# Results for crystals that contain rhenium: formation energy, density and mean nearest-neighbour distance

For 10 crystals that contain rhenium, formation energy, density and mean nearest-neighbour distance were calculated with PBEsol using VASP. The results are given below. The mean atomic mass follows directly from the composition and is not a calculation result.

| crystal | formation energy (eV/atom) | density (g/cm³) | mean atomic mass (u) | mean nearest-neighbour distance (Å) |
|---|---|---|---|---|
| TaReSi2Pb2 (C2/m) | 0.45 | 13.115 | 139.62 | 2.7890 |
| AgRe4 (I4/mmm) | 0.35 | 18.901 | 170.54 | 2.7037 |
| ReW3 (P4_2/mmc) | 0.13 | 19.575 | 184.43 | 2.5730 |
| Ga2Re (P6_3/mmc) | 0.33 | 11.396 | 108.55 | 2.4872 |
| LiRePb2O6 (Fm-3m) | -1.54 | 9.514 | 70.35 | 2.0863 |
| Na3Li2ReO6 (C2) | -1.84 | 4.695 | 30.42 | 2.0163 |
| RbReN2F2 (C2/c) | -1.08 | 5.554 | 56.28 | 1.9881 |
| ReO2 (rutile) | -1.42 | 11.234 | 72.74 | 1.9522 |
| NaAgRe2O8 (I-4) | -1.49 | 6.404 | 52.61 | 1.8736 |
| CrRe2MoO12 (P4mm) | -1.69 | 5.655 | 44.52 | 1.7957 |

The highest formation energy in the table belongs to TaReSi2Pb2 (0.45 eV/atom), the lowest to Na3Li2ReO6 (-1.84 eV/atom). The data show a tendency for formation energy to increase with mean atomic mass: entries with a higher mean atomic mass mostly have a higher formation energy.

ReW3 and TaReSi2Pb2 do not follow this tendency. ReW3 has the higher mean atomic mass (184.43 u against 139.62 u), but its formation energy is lower (0.13 eV/atom against 0.45 eV/atom). Averaged over the 5 entries that contain oxygen, the formation energy is -1.60 eV/atom, compared with 0.04 eV/atom for the rest. Some of these crystals exist only on paper, and calculations of this kind cannot show whether all of them can be made.